Using SIESTA at the vdW-DF level, we calculated the densities of states near the Fermi level of 10 crystals of two elements. The table summarizes the results. Before the calculations, each crystal structure was relaxed with PBEsol. The column of mean atomic mass is derived from the formula alone.

```
crystal             DOS within 0.2 eV of the Fermi level (states/eV per atom)  mean atomic mass (u)
AuSn (NiAs type)                                                          0.3                   158
ZrW2 (cubic Laves)                                                        0.5                   153
Nb2W3 (I4/mmm)                                                            0.5                   147
AlIr7 (I4/mmm)                                                            0.8                   172
La2Ni3 (Cmce)                                                             0.9                    91
Zr3Au (Pm-3n)                                                             1.1                   118
CoPd (Pmma)                                                               1.1                    83
NiRu2 (P-62m)                                                             1.2                    87
PtRu2 (P-62m)                                                             1.2                   132
CoRu2 (P-62m)                                                             1.2                    87
```

Crystals with a higher density of states near the Fermi level tend to have a lower mean atomic mass. The trend does not hold for PtRu2 and CoPd. Although the density of states near the Fermi level of PtRu2 is higher (1.2 states/eV per atom versus 1.1 states/eV per atom), its mean atomic mass, 132 u, is higher than that of CoPd, 83 u.